## Table: minimum optical phonon frequency, maximum zone-centre phonon frequency without LO shift and Debye temperature of crystals of space group R-3m that contain copper

Entries: 9 crystals of space group R-3m that contain copper. Columns: minimum optical phonon frequency, maximum zone-centre phonon frequency without LO shift and Debye temperature, as calculated with EAM in LAMMPS.

| crystal | min. optical phonon at Γ (cm⁻¹) | max. phonon at Γ, no LO shift (cm⁻¹) | elastic Debye temperature (K) |
|---|---|---|---|
| Ni5Cu3 | 130.55 | 312.21 | 440.56 |
| Co2NiCu | 91.57 | 311.60 | 411.36 |
| Co2Ni2Cu | 77.84 | 303.59 | 422.33 |
| Al2Cu5Pt | 68.34 | 295.44 | 241.35 |
| CoCu3 | 77.95 | 290.25 | 361.53 |
| Fe5Cu3 | 88.11 | 273.88 | 295.81 |
| Cu6Pt | 36.76 | 270.57 | 281.30 |
| Cu6Au | 30.11 | 262.76 | 221.89 |
| CuAg | 90.27 | 210.27 | 258.45 |

Ni5Cu3 has the highest minimum optical phonon frequency (130.55 cm⁻¹), Cu6Au the lowest (30.11 cm⁻¹). In most cases a higher Debye temperature comes with a higher minimum optical phonon frequency.

Co2Ni2Cu and CuAg run against this: Co2Ni2Cu has the higher Debye temperature (422.33 K against 258.45 K), yet its minimum optical phonon frequency is lower, 77.84 cm⁻¹ against 90.27 cm⁻¹. The 3 crystals that contain nickel have a mean minimum optical phonon frequency of 99.99 cm⁻¹. The others average 65.26 cm⁻¹.